**On the effective electron mass and band gap of crystals that contain oxygen**

In this table you will find 11 crystals that contain oxygen. I computed their effective electron mass and band gap with vdW-DF-cx, running SIESTA. The geometries used here come from an earlier relaxation with PBE, which is a different method. One column differs from the others: the mean atomic mass is given by the formula, not by the calculations.

| crystal | structure | mean atomic mass (u) | electron mass (mₑ) | band gap (eV) |
|---|---|---|---|---|
| ScBO3 | R-3c | 20.8 | 1.5 | 4.1 |
| SrPbO3 | Imma | 68.6 | 0.4 | 0.4 |
| TiSnPb2O6 | Pmm2 | 67.7 | 0.6 | 1.7 |
| CaIn2Si2O8 | P-3c1 | 34.9 | 0.5 | 2.7 |
| ScGaIn2O6 | R3 | 44.0 | 0.3 | 2.2 |
| Sr2ZrSnO6 | P4/mbm | 48.1 | 0.4 | 2.5 |
| GaInO3 | R32 | 46.5 | 0.2 | 1.3 |
| ZrHfSiO6 | P3m1 | 43.8 | 1.5 | 2.4 |
| Zr3HfO8 | Pmm2 | 48.3 | 0.8 | 4.0 |
| Sr2ZrPbO6 | P4/mbm | 57.0 | 0.3 | 1.1 |
| HfO2 | P2_1/c | 70.2 | 1.4 | 3.9 |

On the whole, crystals with a larger effective electron mass also have a larger band gap, though the rule is not strict. Not every pair fits. For TiSnPb2O6 and Sr2ZrSnO6 the effective electron mass is 0.6 mₑ and 0.4 mₑ, the band gap 1.7 eV and 2.5 eV, so TiSnPb2O6 has the smaller band gap in spite of its larger effective electron mass. If I average the effective electron mass over the 3 crystals that contain hafnium, I get 1.2 mₑ. For the rest the mean is 0.5 mₑ.